# Computed birefringence, band gap and electronic permittivity across crystals of three elements

Below are 7 crystals of three elements with their birefringence, band gap and electronic permittivity, each calculated in the unnamed code using PBEsol.

```
crystal,"birefringence, extraordinary less ordinary index",band gap (eV),electronic relative permittivity
Al3GaP4 (P-43m),0.00,1.5,8.89
Zr3Si3N8 (P-6),0.09,2.0,6.08
Al4GaN5 (R-3m),0.00,3.2,5.62
NaNbO3 (P4mm),-0.22,1.7,5.41
LaCuO2 (R-3m),-0.11,2.4,4.96
ScI3O9 (P6_3),-0.15,3.3,4.33
CsCaBr3 (P6_3/mmc),0.02,4.1,3.05
```

A larger band gap mostly comes with a lower electronic permittivity. Not every pair follows the rule. The band gap of Zr3Si3N8 is larger than that of NaNbO3, 2.0 eV against 1.7 eV, yet its electronic permittivity, 6.08, is higher than that of NaNbO3, 5.41. The band gap ranges from 1.5 eV for Al3GaP4 to 4.1 eV for CsCaBr3.